### Calculated minimum direct gap, maximum zone-centre phonon frequency without LO shift, volume per atom and effective electron mass of crystals that contain niobium

Calculated values of the minimum direct gap, maximum zone-centre phonon frequency without LO shift, volume per atom and effective electron mass for 6 crystals that contain niobium are summarized below. The calculations used PBEsol as implemented in the unnamed code.

```
crystal            minimum direct gap (eV)  max. phonon at Γ, no LO shift (cm⁻¹)  volume per atom (Å³)  electron mass (mₑ)
Na3NbO8 (I-42m)                        2.8                                904.48                  12.4               2.212
LaNbSe4 (I4_1/a)                       0.7                                300.23                  27.5               1.499
LaNbSn2O6 (Fm-3m)                      1.2                                835.66                  15.6               0.258
NbInS4 (I-4)                           1.2                                417.90                  26.3               0.535
RbKNb2O6 (R3m)                         2.3                                869.38                  13.1               0.767
Ta2NbVO10 (Pmm2)                       1.6                                894.02                  11.9               0.809
```

Of all entries, Na3NbO8 shows the highest maximum zone-centre phonon frequency without LO shift and LaNbSe4 the lowest, at 904.48 cm⁻¹ and 300.23 cm⁻¹ respectively. In general, the maximum zone-centre phonon frequency without LO shift is lower where the volume per atom is larger, with some exceptions. An example that departs from the trend is Na3NbO8. Its volume per atom of 12.4 Å³ lies above the 11.9 Å³ of Ta2NbVO10, yet its maximum zone-centre phonon frequency without LO shift is higher: 904.48 cm⁻¹ against 894.02 cm⁻¹.

The calculations say nothing about whether all of these crystals can be made, and several of them exist so far only on paper.